Calculated density and volume per atom for crystals of space group Cm

For 12 crystals of space group Cm, I calculated the density and volume per atom with PBEsol in SIESTA 5.4.2, and the results are in the table below. The average atomic mass column needs no calculation beyond the formula itself.

```
crystal	density (g/cm³)	volume per atom (Å³)	mean atomic mass (u)
Si4GeC3	3.70	12.40	27.63
ScGa3O6	5.46	10.66	35.01
MgZn4CdO6	5.47	12.50	41.19
AlGa5SbN5	5.57	14.10	47.28
Rb2IBrO6	4.60	17.09	47.37
TiTa2VO8	6.42	12.69	49.06
Ni7PtSi8	7.02	12.28	51.91
Si7Sn5	4.23	25.86	65.85
ZrSnPb2O6	8.37	14.30	72.03
Si2Ge3Sn5	5.09	28.29	86.76
Ga2In2SbAs3	5.44	27.30	89.45
GePb2C	8.25	25.12	124.76
```

Looking at volume per atom, Si2Ge3Sn5 comes out highest at 28.29 Å³ and ScGa3O6 lowest at 10.66 Å³. Where the mean atomic mass is higher, the volume per atom tends to be larger too.

Compare Ni7PtSi8 with AlGa5SbN5. The mean atomic mass of Ni7PtSi8 is higher (51.91 u against 47.28 u), and still its volume per atom of 12.28 Å³ is smaller than that of AlGa5SbN5, which is 14.10 Å³. Another case is GePb2C, which has a higher mean atomic mass than Si2Ge3Sn5 (124.76 u vs. 86.76 u) and still ends up with a smaller volume per atom: 25.12 Å³, compared with 28.29 Å³ for Si2Ge3Sn5. Averaged over the 5 crystals that contain oxygen, the volume per atom comes to 13.45 Å³. For the rest it is 20.76 Å³.